Computed Fermi velocity, mean nearest-neighbour distance and density of crystals of space group Imm2

This table holds the Fermi velocity, mean nearest-neighbour distance and density that I calculated for 7 crystals of space group Imm2. The calculations were done with PBEsol in the unnamed code.

| crystal | mean Fermi velocity (×10⁵ m/s) | mean nearest-neighbour distance (Å) | density (g/cm³) |
|---|---|---|---|
| Cs2NF | 1.839 | 2.8464 | 4.89 |
| Nb2AsP | 3.098 | 2.5423 | 7.41 |
| HfMoAs2 | 3.184 | 2.5737 | 10.17 |
| VCoCu | 3.354 | 2.4745 | 8.54 |
| VMoN2 | 4.120 | 2.0989 | 7.94 |
| Nb2TeC | 4.281 | 2.4181 | 8.41 |
| PdPtW | 5.124 | 2.7093 | 18.18 |

Crystals with a higher Fermi velocity mostly have a higher density as well. VMoN2 and HfMoAs2 are an exception. VMoN2 has the higher Fermi velocity (4.120 ×10⁵ m/s against 3.184 ×10⁵ m/s). Yet its density is lower, at 7.94 g/cm³ against 10.17 g/cm³. I find the highest density for PdPtW (18.18 g/cm³) and the lowest for Cs2NF (4.89 g/cm³).